We compute the effective hole mass and band gap of 10 crystals of space group P2_1/c with PBEsol, using Quantum ESPRESSO 7.5, and collect the results in the table below.

| crystal | hole mass (mₑ) | band gap (eV) |
|---|---|---|
| AgP2 | 0.282 | 0.557 |
| Ca2ZrSnS6 | 0.550 | 0.693 |
| WS3 | 1.578 | 0.921 |
| CsInTe3 | 1.095 | 1.020 |
| LaCuS2 | 0.449 | 1.185 |
| RbAuCl4 | 2.619 | 1.405 |
| CuBO2 | 2.578 | 1.578 |
| YScGa2O6 | 1.141 | 2.297 |
| BaPS3 | 1.289 | 3.030 |
| NaBO2 | 2.884 | 4.252 |

A larger band gap mostly goes with a larger effective hole mass in this set. The trend does not hold for BaPS3 and RbAuCl4. Although the band gap of BaPS3 is larger (3.030 eV against 1.405 eV), its effective hole mass is smaller (1.289 mₑ against 2.619 mₑ). We find a further counterexample in LaCuS2 and WS3. With 1.185 eV, LaCuS2 has the larger band gap, while WS3 reaches 0.921 eV. The effective hole mass of LaCuS2, however, is smaller, at 0.449 mₑ compared with 1.578 mₑ for WS3. We split the table into the 3 crystals that contain oxygen and the others. Their mean effective hole mass is 2.201 mₑ and 1.123 mₑ, respectively. The effective hole mass ranges from 0.282 mₑ for AgP2 to 2.884 mₑ for NaBO2.